### Band gap and volume per atom for a set of crystals of space group Fm-3m

Below are the calculated band gap and volume per atom of 7 crystals of space group Fm-3m. All values were obtained with r2SCAN+SOC in VASP.

| crystal | band gap (eV) | volume per atom (Å³) |
|---|---|---|
| Li3Cd | 0.00 | 18.3 |
| KSbF6 | 6.45 | 22.8 |
| Li3Au | 0.00 | 15.2 |
| Ca2OsH6 | 2.90 | 10.5 |
| NaSbF6 | 6.11 | 17.6 |
| Li3Pt | 0.00 | 13.7 |
| Sr2OsH6 | 2.50 | 12.3 |

In these data, the band gap gives no clear indication of the volume per atom. Of the crystals listed, KSbF6 has the largest volume per atom (22.8 Å³) and Ca2OsH6 the smallest volume per atom (10.5 Å³).